Calculated Young's modulus and mean nearest-neighbour distance are given for 18 crystals that contain boron, using r2SCAN as implemented in the unnamed code. The formula alone determines the mean atomic mass listed in the table.

| crystal | Young's modulus (GPa) | mean nearest-neighbour distance (Å) | mean atomic mass (u) |
|---|---|---|---|
| AlGaBSb3 (Imm2) | 102.24 | 2.5057 | 78.8 |
| GdB6 (Pm-3m) | 263.02 | 1.8293 | 31.7 |
| AlB2SbAs2 (P3m1) | 172.98 | 2.2117 | 53.4 |
| MgAl3B8 (Pmmm) | 275.17 | 1.9442 | 16.0 |
| MnB (I4_1/amd) | 472.35 | 1.9931 | 32.9 |
| GaAg2BSe4 (I-4) | 41.30 | 2.2672 | 76.5 |
| InBPN (P3m1) | 200.20 | 1.8199 | 42.7 |
| LuYB4C4 (P4/m) | 317.04 | 1.7430 | 35.5 |
| AlIn2BP4 (Cm) | 114.68 | 2.2316 | 48.9 |
| TaV2B6 (R-3m) | 560.02 | 1.9363 | 38.6 |
| YB2C2 (P4/mbm) | 316.85 | 1.7522 | 26.9 |
| Al2GaInB2Sb6 (C2) | 91.22 | 2.5267 | 82.6 |
| NiB (Cmcm) | 319.59 | 1.9337 | 34.8 |
| Ni2BC (C2/m) | 206.85 | 1.7705 | 35.1 |
| AlBO3 (R-3c) | 374.96 | 1.4869 | 17.2 |
| GaBO3 (R-3c) | 297.40 | 1.4995 | 25.7 |
| ScAlInBP4 (Cm) | 107.35 | 2.2239 | 40.2 |
| MoB4 (Immm) | 588.88 | 1.8605 | 27.8 |

With 588.88 GPa, the Young's modulus of MoB4 is the highest in the set. At the other end, GaAg2BSe4 has 41.30 GPa. The data show a tendency for mean atomic mass to be lower where Young's modulus is higher. Compared with MgAl3B8, TaV2B6 has a higher Young's modulus (560.02 GPa versus 275.17 GPa) and yet a higher mean atomic mass (38.6 u versus 16.0 u). The 4 crystals that contain indium have a mean Young's modulus of 128.36 GPa, the others 307.76 GPa.

As with any such calculation, the results leave open whether all of these crystals can be made. Several exist only on paper.